**Computed minimum optical phonon frequency and mean nearest-neighbour distance across crystals of space group P4/mmm**

Collected here are the minimum optical phonon frequency and mean nearest-neighbour distance of 17 crystals of space group P4/mmm, as obtained from SevenNet-l3i5 calculations in SevenNet. The mean atomic mass in the table is not a result of the calculations but follows from the formula.

```
crystal     min. optical phonon at Γ (cm⁻¹)  mean nearest-neighbour distance (Å)  mean atomic mass (u)
Sr5AlHg4                               22.9                                3.466                126.74
IrRu                                  111.4                                2.715                146.64
Sr2TiTaSe6                            -68.5                                2.708                 87.79
NbAl5CuW                               67.0                                2.683                 59.40
TiAl5CoW                               23.4                                2.660                 53.19
Cu7Ir                                  95.0                                2.565                 79.63
Lu2YBiO6                             -228.5                                2.256                 74.38
Sr2NbBiO6                            -203.3                                2.255                 57.31
Lu2YAlO6                             -254.9                                2.254                 56.18
KLaTa2O6                               24.4                                2.188                 63.59
Ba3Ti2SnO9                           -273.2                                2.187                 51.36
Sr3Fe2NiO6                             72.6                                2.183                 44.10
LaTaGe2O6                            -242.4                                2.172                 56.11
Na2Sn2O5                               16.9                                2.168                 40.38
LuTaGe2O6                            -343.1                                2.133                 59.72
TaAlPb2O6                              20.3                                2.111                 71.83
CaCuO2                                113.3                                2.081                 33.91
```

CaCuO2 has the highest minimum optical phonon frequency in the table, 113.3 cm⁻¹, and LuTaGe2O6 the lowest minimum optical phonon frequency, -343.1 cm⁻¹. Judging from these values, minimum optical phonon frequency and mean nearest-neighbour distance are not related in any evident manner. Taken on their own, the 3 crystals that contain lutetium give a mean minimum optical phonon frequency of -275.5 cm⁻¹, against -15.7 cm⁻¹ for the rest.

In the table, negative phonon frequencies stand for imaginary frequencies, which indicate that the structure is not stable in this form. Calculations of this kind do not show whether all of these crystals can be made, and some of them exist only on paper.